### Computed density of states near the Fermi level and volume per atom across crystals of space group P4/mmm that contain ruthenium

Below are 11 crystals of space group P4/mmm that contain ruthenium with their density of states near the Fermi level and volume per atom, as calculated in VASP with r2SCAN.

```
crystal    DOS within 0.2 eV of the Fermi level (states/eV per atom)  volume per atom (Å³)
TaRu                                                            0.92                15.786
ZrRuSi2                                                         0.51                15.064
NbAlRu2                                                         0.28                14.695
KRu2BiO6                                                        0.44                12.076
Ba2RuSnO6                                                       0.19                13.592
Sr2TaRuO6                                                       0.19                12.795
TaNbRu2                                                         0.81                15.985
KScRu2O6                                                        0.51                11.511
Cr2FeRuN                                                        1.13                10.569
RbRu2BiO6                                                       0.42                12.270
NaRu2BiO6                                                       0.47                11.871
```

Down the group, the density of states near the Fermi level drops step by step: NaRu2BiO6 0.47 states/eV per atom, KRu2BiO6 0.44 states/eV per atom, RbRu2BiO6 0.42 states/eV per atom. There is no clear pattern linking the density of states near the Fermi level to the volume per atom in this table. Averaged over the 6 crystals that contain oxygen, the density of states near the Fermi level is 0.37 states/eV per atom. For the rest it is 0.73 states/eV per atom.